The following table holds the net spin moments per atom of 11 crystals that contain nickel. The values come from calculations in FLEUR MaX-R8.1 with PBE. The geometries had been relaxed with LDA before the present calculations. The calculations do not determine the mean atomic mass, which the formula gives.

```
crystal     structure  net moment per atom (μB)  mean atomic mass (u)
Mn4Ni3Pd        Im-3m                       0.0                    63
MnFe2CoNi8       Pmmm                       1.3                    58
MnNi2Sb      P4_2/mmc                       1.0                    74
MnNi2Sb       Heusler                       0.9                    74
MnFe2Ni8Pt       Pmmm                       1.2                    69
ZnNiPd2          Pmm2                       0.1                    84
FeNi2Pt          Pmmm                       1.1                    92
MnAl2Ni        P4/mmm                       0.5                    42
Co2NiCu            Cm                       0.9                    60
CdNiPd2          Pmm2                       0.1                    96
TiAlNi           Amm2                       0.1                    45
```

The table shows no clear relation between the mean atomic mass and the net spin moment per atom. Of all entries, MnFe2CoNi8 has the largest net spin moment per atom (1.3 μB) and Mn4Ni3Pd the smallest net spin moment per atom (0.0 μB).